Crystals of space group P2_1/c that contain oxygen: mean nearest-neighbour distance and density

The mean nearest-neighbour distance and density given here for 14 crystals of space group P2_1/c that contain oxygen are computed values. They come from PET-OMat-S+D3(BJ) calculations carried out with UPET. The column for mean atomic mass needs no calculation. The formula of each crystal determines it.

```json
[
  {"crystal": "AlH3O3", "mean nearest-neighbour distance (Å)": 1.1116, "density (g/cm³)": 2.58, "mean atomic mass (u)": 11.14},
  {"crystal": "GaH3O3", "mean nearest-neighbour distance (Å)": 1.1293, "density (g/cm³)": 3.64, "mean atomic mass (u)": 17.25},
  {"crystal": "ScH3O3", "mean nearest-neighbour distance (Å)": 1.1498, "density (g/cm³)": 2.55, "mean atomic mass (u)": 13.71},
  {"crystal": "InH3O3", "mean nearest-neighbour distance (Å)": 1.1607, "density (g/cm³)": 4.13, "mean atomic mass (u)": 23.69},
  {"crystal": "MnC2O6", "mean nearest-neighbour distance (Å)": 1.3615, "density (g/cm³)": 2.23, "mean atomic mass (u)": 19.44},
  {"crystal": "LiCO2", "mean nearest-neighbour distance (Å)": 1.4506, "density (g/cm³)": 2.27, "mean atomic mass (u)": 12.74},
  {"crystal": "VOF3", "mean nearest-neighbour distance (Å)": 1.7346, "density (g/cm³)": 2.98, "mean atomic mass (u)": 24.79},
  {"crystal": "Hg2MoO4", "mean nearest-neighbour distance (Å)": 1.8883, "density (g/cm³)": 7.32, "mean atomic mass (u)": 80.16},
  {"crystal": "TiO2", "mean nearest-neighbour distance (Å)": 1.9173, "density (g/cm³)": 4.55, "mean atomic mass (u)": 26.62},
  {"crystal": "TaNO", "mean nearest-neighbour distance (Å)": 2.0295, "density (g/cm³)": 10.92, "mean atomic mass (u)": 70.32},
  {"crystal": "K2Li3GaO4", "mean nearest-neighbour distance (Å)": 2.0543, "density (g/cm³)": 3.17, "mean atomic mass (u)": 23.27},
  {"crystal": "HfO2", "mean nearest-neighbour distance (Å)": 2.0729, "density (g/cm³)": 10.15, "mean atomic mass (u)": 70.16},
  {"crystal": "ZrHfO4", "mean nearest-neighbour distance (Å)": 2.0888, "density (g/cm³)": 7.27, "mean atomic mass (u)": 55.62},
  {"crystal": "ScOF", "mean nearest-neighbour distance (Å)": 2.0903, "density (g/cm³)": 3.83, "mean atomic mass (u)": 26.65}
]
```

Of all crystals listed, ScOF has the largest mean nearest-neighbour distance (2.0903 Å). AlH3O3 has the smallest mean nearest-neighbour distance (1.1116 Å). In this table, mean atomic mass and mean nearest-neighbour distance mostly rise together. A few crystals may depart from this. Hg2MoO4 and ScOF run against this trend. Hg2MoO4 has the higher mean atomic mass (80.16 u against 26.65 u). Yet its mean nearest-neighbour distance is smaller, at 1.8883 Å against 2.0903 Å. For AlH3O3 1.1116 Å, GaH3O3 1.1293 Å, InH3O3 1.1607 Å, the mean nearest-neighbour distance increases monotonically. The only change along the series is one element descending its group.